# Maximum atomic spin moment and maximum gap near the Fermi level in a set of point defects in crystals that contain oxygen

The values in the following table are maximum atomic spin moment and maximum gap near the Fermi level for 17 point defects in crystals that contain oxygen, all computed with PBE in GPAW 26.7.0. All structures had first been relaxed using PBEsol.

```json
[
  {"crystal": "CO2", "crystal structure": "P4_12_12", "defect": "25% B", "max. spin moment of an atom (μB)": 0.09, "max. gap near the Fermi level (eV)": 6.6},
  {"crystal": "KBe2BO3F2", "crystal structure": "R32", "defect": "F vacancy, cell of 35 atoms", "max. spin moment of an atom (μB)": 0.07, "max. gap near the Fermi level (eV)": 4.7},
  {"crystal": "Al3GaO6", "crystal structure": "R3", "defect": "Ga vacancy, cell of 39 atoms", "max. spin moment of an atom (μB)": 0.28, "max. gap near the Fermi level (eV)": 4.6},
  {"crystal": "Mg2SiO4", "crystal structure": "spinel", "defect": "25% Ga", "max. spin moment of an atom (μB)": 0.09, "max. gap near the Fermi level (eV)": 4.5},
  {"crystal": "MgH4C4O4", "crystal structure": "C2", "defect": "H interstitial, cell of 27 atoms", "max. spin moment of an atom (μB)": 0.23, "max. gap near the Fermi level (eV)": 3.7},
  {"crystal": "Li2TaNbO6", "crystal structure": "R3", "defect": "Ti-doped, cell of 40 atoms", "max. spin moment of an atom (μB)": 0.07, "max. gap near the Fermi level (eV)": 3.4},
  {"crystal": "Li2TiO3", "crystal structure": "Immm", "defect": "Ti vacancy, cell of 29 atoms", "max. spin moment of an atom (μB)": 0.31, "max. gap near the Fermi level (eV)": 2.9},
  {"crystal": "Zr2SiGeO8", "crystal structure": "P-4m2", "defect": "Sb-doped, cell of 24 atoms", "max. spin moment of an atom (μB)": 0.18, "max. gap near the Fermi level (eV)": 2.9},
  {"crystal": "Li3Al2GaO6", "crystal structure": "C2/m", "defect": "Pb-doped, cell of 36 atoms", "max. spin moment of an atom (μB)": 0.23, "max. gap near the Fermi level (eV)": 2.3},
  {"crystal": "LiInO2", "crystal structure": "I4_1/amd", "defect": "Li-on-In antisite, +1.2% biaxial strain in the (001) plane, cell of 32 atoms", "max. spin moment of an atom (μB)": 0.14, "max. gap near the Fermi level (eV)": 2.1},
  {"crystal": "HfSiGe2O8", "crystal structure": "Cmmm", "defect": "12.5% N", "max. spin moment of an atom (μB)": 0.27, "max. gap near the Fermi level (eV)": 2.0},
  {"crystal": "SiGeO4", "crystal structure": "Cmmm", "defect": "F interstitial, cell of 25 atoms", "max. spin moment of an atom (μB)": 0.41, "max. gap near the Fermi level (eV)": 1.6},
  {"crystal": "Sc2SO2", "crystal structure": "P6_3/mmc", "defect": "25% Ti", "max. spin moment of an atom (μB)": 0.70, "max. gap near the Fermi level (eV)": 1.3},
  {"crystal": "GeSnO4", "crystal structure": "Cmmm", "defect": "Ge vacancy, cell of 23 atoms", "max. spin moment of an atom (μB)": 0.35, "max. gap near the Fermi level (eV)": 1.2},
  {"crystal": "MnN2O6", "crystal structure": "Pa-3", "defect": "Ag-doped, cell of 36 atoms", "max. spin moment of an atom (μB)": 4.21, "max. gap near the Fermi level (eV)": 1.2},
  {"crystal": "Na3ClO", "crystal structure": "Pm-3m", "defect": "25% P", "max. spin moment of an atom (μB)": 0.29, "max. gap near the Fermi level (eV)": 1.2},
  {"crystal": "TaV2SbO10", "crystal structure": "P4", "defect": "V vacancy, cell of 27 atoms", "max. spin moment of an atom (μB)": 0.79, "max. gap near the Fermi level (eV)": 0.9}
]
```

There is a tendency for the maximum gap near the Fermi level to go down as the maximum atomic spin moment goes up, with some exceptions. For the Ga vacancy in Al3GaO6 and the Li-on-In antisite in LiInO2 the order is different: the Ga vacancy in Al3GaO6 has the larger maximum atomic spin moment (0.28 μB versus 0.14 μB), while its maximum gap near the Fermi level (4.6 eV) is larger than that of the Li-on-In antisite in LiInO2 (2.1 eV).